For 8 crystals that contain selenium, density, volume per atom and band gap were calculated with r2SCAN, using VASP. The results are collected below. The mean atomic mass needs no calculation, since it follows from each formula.

```
crystal      structure  density (g/cm³)  mean atomic mass (u)  volume per atom (Å³)  band gap (eV)
WMoSe6          P4/mmm              5.3                 94.20                 29.74           0.00
CaWSe4          I4_1/a              5.3                 89.97                 28.22           0.66
MgZnSe2          P-4m2              4.2                 61.91                 24.42           2.44
ZnSe          P4_2/mnm              5.0                 72.18                 23.91           2.00
LiAsSe2           C2/m              4.4                 59.95                 22.39           0.49
VGaSe2            R-3m              5.5                 69.65                 20.98           0.00
Cu3AsSe3           R3c              6.2                 71.78                 19.34           0.50
Sr2Cu2SeOF2       P4mm              5.7                 54.41                 15.96           0.78
```

- WMoSe6 and Sr2Cu2SeOF2 mark the two ends of the range in volume per atom, with 29.74 Å³ and 15.96 Å³.
- A larger volume per atom tends to come with a higher mean atomic mass.
- Compare MgZnSe2 and Cu3AsSe3. With 24.42 Å³, the volume per atom of MgZnSe2 is larger than the 19.34 Å³ of Cu3AsSe3, yet its mean atomic mass, 61.91 u, is lower than 71.78 u.